Substitution energy and change in volume per atom for a set of germanium-doped crystals that contain nitrogen

The substitution energy and change in volume per atom of 11 germanium-doped crystals that contain nitrogen were computed with MACE 0.3.16, using MACE-MPA-0+D3(BJ), and are shown in the following table.

```
crystal	crystal structure	defect	substitution energy (eV)	change in volume (%)
Al2GaInN4	I-4	Ge-doped, cell of 32 atoms	2.595	0.7
Mg4Si3SnN8	C2	Ge-doped, cell of 32 atoms	2.158	1.6
GaN	zinc blende	Ge-doped, cell of 54 atoms	0.801	-0.1
ScInN2	R-3m	Ge-doped, +1.2% biaxial strain in the (0001) plane, cell of 28 atoms	4.348	3.5
Si2N2O	Cmc2_1	Ge-doped, cell of 30 atoms	2.873	1.3
Al3NO3	R-3m	Ge-doped, cell of 28 atoms	9.743	9.3
Ga6AsN5	P31m	Ge-doped, cell of 36 atoms	0.971	0.2
Al3GaIn2N6	P31m	Ge-doped, cell of 36 atoms	-0.923	-1.8
AlGaInN3	Cm	Ge-doped, cell of 36 atoms	-0.964	-1.7
Mg2SiSnN4	C2	Ge-doped, cell of 32 atoms	2.359	1.5
Si3N4	P31c	Ge-doped, cell of 28 atoms	2.651	1.6
```

There is a tendency for the substitution energy to be higher when the change in volume per atom is larger. Compare Ge-doped Mg4Si3SnN8 with Ge-doped Si2N2O. The change in volume per atom of Ge-doped Mg4Si3SnN8 is larger (1.6 % against 1.3 %), while its substitution energy is lower (2.158 eV against 2.873 eV), contrary to the tendency. Averaged over the 5 crystals that contain gallium, the substitution energy is 0.496 eV. The remaining crystals give a mean of 4.022 eV.

We treat the defects as neutral, and the energies given are for exchange of atoms with the pure elements.